Volume per atom, elastic constant C13 and elastic constant C33 of crystals of space group P-3m1 that contain oxygen

In this table, 9 crystals of space group P-3m1 that contain oxygen appear with their volume per atom, elastic constant C13 and elastic constant C33. None of the numbers were measured. All were calculated with MACE-MPA-0+D3(BJ) in MACE.

```
crystal	volume per atom (Å³)	C13 (GPa)	C33 (GPa)
ZnH2O2	8.28	33.2	133.51
LaIn2PO6	14.37	85.8	156.92
RbNaSeO4	16.32	8.8	101.32
BaSr2Ti3O9	12.31	101.5	335.21
LaIn2AsO6	14.72	85.7	148.98
BaSr2ZrTi2O9	13.07	104.5	286.18
Ba2SrTi3O9	12.59	98.8	341.86
ZnAl2SnO6	11.16	77.3	137.84
LaIn2SbO6	15.22	92.7	169.24
```

A higher elastic constant C13 usually goes with a higher elastic constant C33 in this table, with some exceptions. Against this tendency, BaSr2ZrTi2O9 has a higher elastic constant C13 than Ba2SrTi3O9 (104.5 GPa against 98.8 GPa) but a lower elastic constant C33 (286.18 GPa against 341.86 GPa). Along LaIn2PO6 156.92 GPa, LaIn2AsO6 148.98 GPa, LaIn2SbO6 169.24 GPa, where one element moves down its group of the periodic table, the elastic constant C33 follows no single direction.